## Table of minimum optical phonon frequency, density and maximum zone-centre phonon frequency without LO shift for crystals that contain carbon

Calculated minimum optical phonon frequency, density and maximum zone-centre phonon frequency without LO shift of 7 crystals that contain carbon (PET-OMAD-S, UPET).

| crystal | structure | min. optical phonon at Γ (cm⁻¹) | density (g/cm³) | max. phonon at Γ, no LO shift (cm⁻¹) |
|---|---|---|---|---|
| Zr3Ti2VC6 | C2/m | 182.7 | 6.160 | 697.62 |
| Si5SnC6 | Cm | 129.0 | 4.091 | 875.95 |
| Zr2Ta2SiC3 | R3m | 75.9 | 9.518 | 651.22 |
| YMg2SbC | P4/mmm | 64.6 | 4.675 | 518.59 |
| ZrSi5Ge5C | Cm | 60.9 | 4.185 | 713.08 |
| Nb6WC2O5 | P3m1 | 25.2 | 8.516 | 669.03 |
| SiGeAs8C4 | P-43m | -168.2 | 1.269 | 1093.22 |

The highest maximum zone-centre phonon frequency without LO shift belongs to SiGeAs8C4, at 1093.22 cm⁻¹. The lowest maximum zone-centre phonon frequency without LO shift belongs to YMg2SbC, at 518.59 cm⁻¹. A higher maximum zone-centre phonon frequency without LO shift tends to go with a lower density, with some exceptions. The trend does not hold for Nb6WC2O5 and YMg2SbC. Nb6WC2O5 has the higher maximum zone-centre phonon frequency without LO shift, 669.03 cm⁻¹ against 518.59 cm⁻¹, but its density is higher, 8.516 g/cm³ against 4.675 g/cm³.

In the table, a negative value stands for an imaginary frequency. Such a frequency shows that the structure is unstable in the given form.